The net spin moment per atom and band gap on the k-point mesh listed here for 11 crystals that contain chromium are calculated values. We obtained them with r2SCAN in VASP 6.6.1. The atomic positions and cell shapes were taken from a prior relaxation with PBE+U. A gap below 0.1 eV counts as zero. The column with the mean atomic mass was not calculated. It is simply worked out from the chemical formula.

```
crystal	structure	net moment per atom (μB)	gap on the k-point mesh (eV)	mean atomic mass (u)
Na2CrO2F	P-3m1	0.50	2.53	24.8
K2VCrF8	P2/c	0.42	0.97	27.8
Sr2CrSO6	I4/m	0.40	0.41	35.5
CrBiSbO5	P-1	0.38	0.70	57.8
SrCa3CrO6	C2/c	0.18	0.44	32.3
MnCr4FeO8	Imm2	0.07	0.57	31.9
Cs2CrO3	Cmce	0.00	1.25	61.0
RbCrCdF6	Imma	0.00	2.82	40.4
KLaCrO4	Cmme	0.00	0.00	42.0
BaCr2Fe2O7	R32	0.00	1.22	38.8
ZnCrRhO4	P4_322	0.00	1.63	40.6
```

If you separate the 3 crystals that contain fluorine from the others, their mean net spin moment per atom is 0.31 μB, against 0.13 μB for the remainder. Across the table, a higher mean atomic mass tends to go with a smaller net spin moment per atom. CrBiSbO5 and BaCr2Fe2O7 are an example where the tendency fails: the mean atomic mass of CrBiSbO5 is higher (57.8 u against 38.8 u), and still its net spin moment per atom, 0.38 μB, is larger than the 0.00 μB found for BaCr2Fe2O7. The same happens for Sr2CrSO6 and MnCr4FeO8. Although Sr2CrSO6 has a higher mean atomic mass (35.5 u, against 31.9 u for MnCr4FeO8), its net spin moment per atom is larger, at 0.40 μB compared with 0.07 μB.